Point defects in crystals that contain iron, calculated density of states near the Fermi level, substitution energy and maximum atomic spin moment

Below are the calculated density of states near the Fermi level, substitution energy and maximum atomic spin moment of 10 point defects in crystals that contain iron. All values were obtained with PBEsol in GPAW 26.7.0.

<table>
<tr><th>crystal</th><th>crystal structure</th><th>defect</th><th>DOS within 0.4 eV of the Fermi level (states/eV per atom)</th><th>substitution energy (eV)</th><th>max. spin moment of an atom (μB)</th></tr>
<tr><td>Ga2FeS4</td><td>–</td><td>Sb-doped, sheet, cell of 28 atoms</td><td>0.4</td><td>0.68</td><td>3.0</td></tr>
<tr><td>GeFe2O4</td><td>spinel</td><td>Sb-doped, cell of 28 atoms</td><td>0.5</td><td>1.70</td><td>3.5</td></tr>
<tr><td>TaFeB</td><td>P-62m</td><td>P-doped, cell of 27 atoms</td><td>0.6</td><td>−0.48</td><td>0.0</td></tr>
<tr><td>LiFeAs</td><td>P4/nmm</td><td>In-doped, cell of 24 atoms</td><td>0.6</td><td>1.37</td><td>0.0</td></tr>
<tr><td>Fe9Co7</td><td>Pm-3m</td><td>Zn-doped, cell of 32 atoms</td><td>0.7</td><td>0.38</td><td>2.7</td></tr>
<tr><td>CaTaFe4</td><td>F-43m</td><td>Hf-doped, cell of 24 atoms</td><td>0.8</td><td>−0.66</td><td>1.7</td></tr>
<tr><td>ScFe2</td><td>cubic Laves</td><td>Mg-doped, cell of 24 atoms</td><td>0.9</td><td>1.13</td><td>1.6</td></tr>
<tr><td>Fe</td><td>bcc</td><td>Re-doped, cell of 32 atoms</td><td>0.9</td><td>0.04</td><td>2.4</td></tr>
<tr><td>Fe2B</td><td>I4/mcm</td><td>Mn-doped, cell of 24 atoms</td><td>0.9</td><td>−0.02</td><td>1.7</td></tr>
<tr><td>FeCo2Ni</td><td>P4/mmm</td><td>Ga-doped, cell of 32 atoms</td><td>1.1</td><td>−0.50</td><td>2.6</td></tr>
</table>

The maximum atomic spin moment varies without clear dependence on the density of states near the Fermi level in this table.

The defects considered are neutral. Their energies are given relative to the pure elements as the source and sink of atoms.